**Calculated band gap and formation energy of crystals of space group C2 that contain nitrogen**

This section collects band gap and formation energy for 6 crystals of space group C2 that contain nitrogen. The values are results of PBEsol calculations carried out with Quantum ESPRESSO 7.5. Only the mean atomic mass is not a calculated quantity here. It is fixed by the formula.

<table>
<tr><th>crystal</th><th>mean atomic mass (u)</th><th>band gap (eV)</th><th>formation energy (eV/atom)</th></tr>
<tr><td>In5Sb2AsN2</td><td>92</td><td>0.00</td><td>0.0504</td></tr>
<tr><td>YSc2In3N6</td><td>51</td><td>1.62</td><td>-0.9036</td></tr>
<tr><td>YSc2Ga3N6</td><td>39</td><td>1.37</td><td>-1.0154</td></tr>
<tr><td>Ga4N3F3</td><td>38</td><td>1.34</td><td>-1.2013</td></tr>
<tr><td>YSc2Al3N6</td><td>29</td><td>0.80</td><td>-1.5221</td></tr>
<tr><td>YSc2B3N6</td><td>25</td><td>2.05</td><td>-1.1039</td></tr>
</table>

There is a general tendency for the formation energy to be higher in crystals whose mean atomic mass is higher. Against this trend, Ga4N3F3 has a higher mean atomic mass than YSc2B3N6 (38 u versus 25 u), and still the formation energy of Ga4N3F3 is lower: -1.2013 eV/atom against -1.1039 eV/atom.